## Calculated change in volume per atom and distance to the site's neighbours for point defects in crystals that contain selenium

The values of change in volume per atom and distance to the site's neighbours shown here for 15 point defects in crystals that contain selenium come from PBE calculations carried out in VASP 6.6.1.

| crystal | crystal structure | defect | change in volume (%) | mean distance to neighbours (Å) |
|---|---|---|---|---|
| CaY2Se4 | spinel | Sc-doped, cell of 28 atoms | -1.4 | 2.760 |
| CdPbTeSe | R3m | 25% Al | -1.4 | 2.860 |
| Pb2SeS | R-3m | As-doped, cell of 28 atoms | -1.2 | 2.992 |
| MgZnSe2 | P-4m2 | 12.5% Fe | -1.0 | 2.467 |
| SnPb3Se4 | R-3m | In-doped, cell of 32 atoms | -0.8 | 3.058 |
| Cd8Te3Se4S | P3m1 | 4.17% Au | -0.6 | 2.667 |
| Sn4Pb2Se3S3 | Pm | 25% Sb | -0.6 | 2.943 |
| Sc2MnSe4 | I4_1/amd | Zn-doped, cell of 28 atoms | -0.5 | 2.501 |
| Cd4Hg2Se5S | P3m1 | As-doped, cell of 36 atoms | -0.2 | 2.617 |
| Zn2CdSeS2 | Cm | 8.33% P | 0.1 | 2.407 |
| Cd4Te2SeS | R3m | Br-doped, cell of 32 atoms | 0.9 | 2.964 |
| Zn3CdSe4 | Pmm2 | Br-doped, +1.2% biaxial strain in the (100) plane, cell of 32 atoms | 1.5 | 2.793 |
| ZnSe | zinc blende | Al-doped, cell of 32 atoms | 1.8 | 2.456 |
| Bi2SeO2 | I4/mmm | Sb-doped, cell of 25 atoms | 2.5 | 3.619 |
| GaAgSe2 | I-42d | 12.5% Pb | 2.9 | 2.815 |

The table shows no clear relationship between the distance to the site's neighbours and the change in volume per atom. Taking only the 4 crystals that contain zinc, the mean distance to the site's neighbours is 2.531 Å. For the others it is 2.891 Å.

The distance to the site's neighbours of Sc-doped CaY2Se4 and of Br-doped Zn3CdSe4 is nearly identical, at 2.760 Å and 2.793 Å, yet the change in volume per atom is -1.4 % for Sc-doped CaY2Se4 and 1.5 % for Br-doped Zn3CdSe4. Sb-doped Bi2SeO2 has the largest distance to the site's neighbours in the table, at 3.619 Å, while Zn2CdSeS2 with 8.33% P has the smallest distance to the site's neighbours, at 2.407 Å.